We collect here the volume per atom and density of 10 crystals that contain silicon. PBEsol calculations in the unnamed plane-wave code provide every value.

| crystal | volume per atom (Å³) | density (g/cm³) |
|---|---|---|
| Na2SiI5Br (I4mm) | 38.04 | 3.8 |
| Sr3Si2As4 (C2/c) | 26.29 | 4.3 |
| Zn2Si2AsP3 (C2) | 19.31 | 3.8 |
| Pd3RuSi8 (Pm-3m) | 15.41 | 5.8 |
| TiPtRuSi2 (I-4m2) | 14.92 | 8.9 |
| MoSi (WC type) | 14.54 | 7.1 |
| NiMoSi4 (R-3m) | 14.22 | 5.2 |
| TaWSi4 (F222) | 13.87 | 9.5 |
| WMoSi3Ge (Amm2) | 13.70 | 8.8 |
| CoCuSi2 (Pmc2_1) | 12.16 | 6.1 |

Na2SiI5Br has the largest volume per atom in the table, 38.04 Å³, and CoCuSi2 the smallest, 12.16 Å³. The volume per atom and the density mostly move in opposite directions in this table. TiPtRuSi2 and CoCuSi2 run against this trend: TiPtRuSi2 has the larger volume per atom (14.92 Å³ against 12.16 Å³), yet its density is higher, 8.9 g/cm³ against 6.1 g/cm³. TiPtRuSi2 has more volume per atom than CoCuSi2 and is still the denser crystal. Its atoms are heavier on average, at 80 u compared with 45 u, and this accounts for the difference.